Maximum zone-centre phonon frequency without LO shift, Debye temperature and mean nearest-neighbour distance across a set of crystals of space group P-3m1

The table gives calculated values of the maximum zone-centre phonon frequency without LO shift, Debye temperature and mean nearest-neighbour distance for 8 crystals of space group P-3m1. The calculations were done in UPET 0.3.1 with PET-OMat-S+D3(BJ).

```
crystal    max. phonon at Γ, no LO shift (cm⁻¹)  elastic Debye temperature (K)  mean nearest-neighbour distance (Å)
Mg3P2                                       354                          467.8                               2.5596
Y2InN3                                      561                          517.9                               2.3909
YIn5N6                                      564                          478.8                               2.3511
YSc2N3                                      623                          763.4                               2.2905
K3Cr2AgO8                                   953                          253.6                               1.9279
K3Cr2CuO8                                   953                          349.0                               1.9207
K3LiCr2O8                                   961                          311.2                               1.9180
Hf2CN4                                     2102                          290.0                               1.7156
```

On the whole, the Debye temperature tends to be lower where the maximum zone-centre phonon frequency without LO shift is higher. YSc2N3 departs from this tendency: its maximum zone-centre phonon frequency without LO shift is higher than that of Mg3P2 (623 cm⁻¹ against 354 cm⁻¹), yet its Debye temperature is higher (763.4 K against 467.8 K).